The table below collects the mean nearest-neighbour distance and formation energy of 12 crystals that contain indium, all of which were calculated with PET-OMat-S in UPET 0.3.1.

| crystal | mean nearest-neighbour distance (Å) | formation energy (eV/atom) |
|---|---|---|
| In3SbN2 (Imm2) | 2.321 | 0.152 |
| GaIn2BP4 (Pm) | 2.235 | -0.065 |
| In4BiSb3 (Cm) | 2.883 | -0.075 |
| Na2In3SnPb2 (Pmmm) | 3.350 | -0.114 |
| Ga2In2Sb3As (Pmm2) | 2.690 | -0.137 |
| Al3In3Co2Cu2 (Pm) | 2.510 | -0.142 |
| Ti3In (P6_3/mmc) | 2.925 | -0.143 |
| AlIn6As5P2 (Cm) | 2.574 | -0.262 |
| InTlS2 (R-3m) | 2.818 | -0.534 |
| AlInTl2Se4 (I-42m) | 2.701 | -0.645 |
| LiIn2AgS4 (I-4) | 2.487 | -0.703 |
| Sc5In2N7 (I4/mmm) | 2.253 | -1.299 |

Of all the crystals listed, In3SbN2 shows the highest formation energy (0.152 eV/atom), while the lowest formation energy belongs to Sc5In2N7 (-1.299 eV/atom). In this table, the mean nearest-neighbour distance and the formation energy do not appear to be related in any clear way.

Averaging the formation energy separately gives -0.020 eV/atom for the 3 crystals that contain antimony and -0.434 eV/atom for the rest of the table. GaIn2BP4 and Sc5In2N7 share almost the same mean nearest-neighbour distance (2.235 Å as against 2.253 Å), and yet the formation energy of GaIn2BP4, -0.065 eV/atom, stands clearly apart from the -1.299 eV/atom of Sc5In2N7.